## Elastic constant C11, Young's modulus and density for crystals that contain lithium: calculated values

The table below lists elastic constant C11, Young's modulus and density for 16 crystals that contain lithium, all calculated with PET-OMat-S in UPET.

```json
[
  {"crystal": "LiMg", "structure": "CsCl type", "C11 (GPa)": 34, "Young's modulus (GPa)": 38.8, "density (g/cm³)": 1.3},
  {"crystal": "LiAlTe2", "structure": "I-42d", "C11 (GPa)": 40, "Young's modulus (GPa)": 34.6, "density (g/cm³)": 3.9},
  {"crystal": "Li6ZnAg", "structure": "R-3m", "C11 (GPa)": 42, "Young's modulus (GPa)": 19.2, "density (g/cm³)": 2.7},
  {"crystal": "SrLi2Ga", "structure": "R-3m", "C11 (GPa)": 46, "Young's modulus (GPa)": 22.4, "density (g/cm³)": 2.9},
  {"crystal": "LiGa2CuTe4", "structure": "I-42m", "C11 (GPa)": 53, "Young's modulus (GPa)": 47.3, "density (g/cm³)": 5.1},
  {"crystal": "BaCaLi2Bi2", "structure": "P-3m1", "C11 (GPa)": 65, "Young's modulus (GPa)": 54.6, "density (g/cm³)": 5.6},
  {"crystal": "Li2Cu2WS4", "structure": "I-42m", "C11 (GPa)": 73, "Young's modulus (GPa)": 60.0, "density (g/cm³)": 4.5},
  {"crystal": "Li6SeS2", "structure": "I4/mmm", "C11 (GPa)": 77, "Young's modulus (GPa)": 70.0, "density (g/cm³)": 2.1},
  {"crystal": "LiPbBO4", "structure": "I-4", "C11 (GPa)": 125, "Young's modulus (GPa)": 87.5, "density (g/cm³)": 5.6},
  {"crystal": "Li2VZnO4", "structure": "P-6m2", "C11 (GPa)": 156, "Young's modulus (GPa)": 95.8, "density (g/cm³)": 3.8},
  {"crystal": "LiNbO3", "structure": "R3c", "C11 (GPa)": 183, "Young's modulus (GPa)": 140.4, "density (g/cm³)": 4.4},
  {"crystal": "LiCdN", "structure": "half-Heusler", "C11 (GPa)": 194, "Young's modulus (GPa)": 55.0, "density (g/cm³)": 5.7},
  {"crystal": "Li2Cr3SO8", "structure": "R-3m", "C11 (GPa)": 198, "Young's modulus (GPa)": 168.8, "density (g/cm³)": 3.8},
  {"crystal": "Li2IrMoO6", "structure": "R3", "C11 (GPa)": 270, "Young's modulus (GPa)": 232.9, "density (g/cm³)": 6.5},
  {"crystal": "Li2IrOsO6", "structure": "R-3", "C11 (GPa)": 277, "Young's modulus (GPa)": 213.8, "density (g/cm³)": 8.1},
  {"crystal": "LiFe6Si4", "structure": "R-3m", "C11 (GPa)": 309, "Young's modulus (GPa)": 193.7, "density (g/cm³)": 5.8}
]
```

At one end of the Young's modulus range we find Li2IrMoO6 with 232.9 GPa, and at the other end Li6ZnAg with 19.2 GPa. If you compare crystals two at a time, the one with the higher elastic constant C11 mostly also has the higher Young's modulus. The tendency does not hold for LiCdN compared with LiPbBO4. Although the elastic constant C11 of LiCdN is higher, at 194 GPa against 125 GPa, its Young's modulus of 55.0 GPa is lower than the 87.5 GPa of LiPbBO4. Taking the 6 crystals that contain oxygen on their own gives a mean Young's modulus of 156.5 GPa, against 59.6 GPa for the others.

Keep in mind that some of these crystals exist only on paper, and calculations like these cannot show whether all of them can be made.